Results for crystals of space group P4/mmm that contain oxygen: density and longitudinal speed of sound

The table lists density and longitudinal speed of sound for 9 crystals of space group P4/mmm that contain oxygen, calculated with SevenNet-l3i5 in SevenNet.

```
crystal	density (g/cm³)	longitudinal speed of sound (km/s)
KLaHf2O6	7.5	6.2
Sr2ZrRuO6	5.6	6.9
TiSnPb2O6	8.5	5.5
MgCdO2	5.8	6.1
NaLaHf2O6	7.4	6.1
Ba2ZrPbO6	7.0	5.7
Sr2RuSnO6	6.1	6.3
Ba2TiNbO6	6.2	6.6
RbLaHf2O6	7.9	6.0
```

Longitudinal speed of sound and density tend to move in opposite directions in this table. KLaHf2O6 and Ba2ZrPbO6 deviate from this tendency. KLaHf2O6 has the higher longitudinal speed of sound of the two (6.2 km/s against 5.7 km/s), yet its density is higher than that of Ba2ZrPbO6 (7.5 g/cm³ against 7.0 g/cm³). Series with one element varied down a group: NaLaHf2O6 6.1 km/s, KLaHf2O6 6.2 km/s, RbLaHf2O6 6.0 km/s. The longitudinal speed of sound is not monotonic in this series. The highest longitudinal speed of sound in the table belongs to Sr2ZrRuO6 (6.9 km/s), the lowest to TiSnPb2O6 (5.5 km/s).